For 14 crystals that contain phosphorus, the table gives the formation energy, density and mean nearest-neighbour distance. These are calculated values, obtained with vdW-DF-C09 in SIESTA.

| crystal | structure | formation energy (eV/atom) | density (g/cm³) | mean nearest-neighbour distance (Å) |
|---|---|---|---|---|
| YAl3P2N2 | Cm | -1.0585 | 3.3 | 2.080 |
| CaGa2P2 | P6_3/mmc | -0.7217 | 3.8 | 2.529 |
| Al8SbAs2P5 | R3m | -0.4856 | 3.0 | 2.412 |
| AlGa4P5 | R3m | -0.4214 | 3.7 | 2.377 |
| TiNiP2Se6 | C2 | -0.3228 | 4.8 | 2.293 |
| Ga8SbAs2P5 | R3m | -0.2955 | 4.6 | 2.405 |
| NbInP2I2 | P2/m | -0.2520 | 5.5 | 2.623 |
| GaInAsP | Cm | -0.2263 | 4.9 | 2.461 |
| In6SbAsP4 | C222 | -0.1318 | 5.0 | 2.607 |
| NiSnP2Se6 | C2 | -0.1271 | 5.0 | 2.361 |
| InB7As3P5 | Cm | -0.1045 | 4.2 | 2.027 |
| NiGeP2Se6 | C2 | -0.0999 | 4.8 | 2.338 |
| Ga2In4Sb5P | P3m1 | -0.0532 | 5.4 | 2.686 |
| BSbAsP | R3m | -0.0092 | 5.3 | 2.158 |

If we compare two crystals, the one with the higher density will in most cases also have the higher formation energy. NbInP2I2 and NiGeP2Se6 go against this. Although NbInP2I2 has the higher density of the two (5.5 g/cm³ and 4.8 g/cm³), its formation energy of -0.2520 eV/atom is lower than the -0.0999 eV/atom of NiGeP2Se6. Averaged over the 3 crystals that contain aluminium, the density is 3.3 g/cm³, compared with 4.8 g/cm³ for the remaining crystals.